Band gap and elastic constant C11 of crystals that contain germanium

Here are 11 crystals that contain germanium, each with its band gap and elastic constant C11. The numbers come from calculations with r2SCAN, run in VASP 6.6.1.

```
crystal        structure  band gap (eV)  C11 (GPa)
GeSnO4             F-43m          2.799      117.0
CdGeN2             I-42d          1.210      248.4
HfMnIrGe           F-43m          0.504      362.3
MgHgGe2As4           I-4          0.306       91.2
Cu2Ge       antifluorite          0.000      130.9
SiGe           rock salt          0.000      184.3
GeSnS2            P4/mmm          0.000      104.5
Ta2NbGe3           P-3m1          0.000      253.4
CaGe2               R-3m          0.000      112.9
ThRu2Ge2          I4/mmm          0.000      255.1
YAgGe              P-62m          0.000      157.9
```

Knowing the elastic constant C11 of a crystal here says little about its band gap. At the top of the elastic constant C11 scale sits HfMnIrGe, with 362.3 GPa. At the bottom sits MgHgGe2As4, with 91.2 GPa.